**Crystals that contain silicon: elastic constant C12 and Young's modulus**

This entry covers 7 crystals that contain silicon. Their elastic constant C12 and Young's modulus come from LDA calculations run in VASP.

```
crystal             C12 (GPa)  Young's modulus (GPa)
Si3Sn (P-4m2)            31.4                  119.1
SiGe (R-3m)              46.8                  142.9
Si2Ge3C (I-4m2)          47.0                  164.3
SiGe (wurtzite)          47.9                  144.0
ZrHfSiGeO8 (I-4m2)       84.9                  262.6
RuSi (P2_13)            188.5                  287.2
RhSi (P2_13)            199.7                  260.3
```

A higher elastic constant C12 tends to come with a higher Young's modulus in this table. SiGe (wurtzite) does not fit this tendency. Its elastic constant C12 is higher than that of Si2Ge3C (47.9 GPa against 47.0 GPa), yet its Young's modulus is lower (144.0 GPa against 164.3 GPa). The Young's modulus ranges from 119.1 GPa for Si3Sn up to 287.2 GPa for RuSi.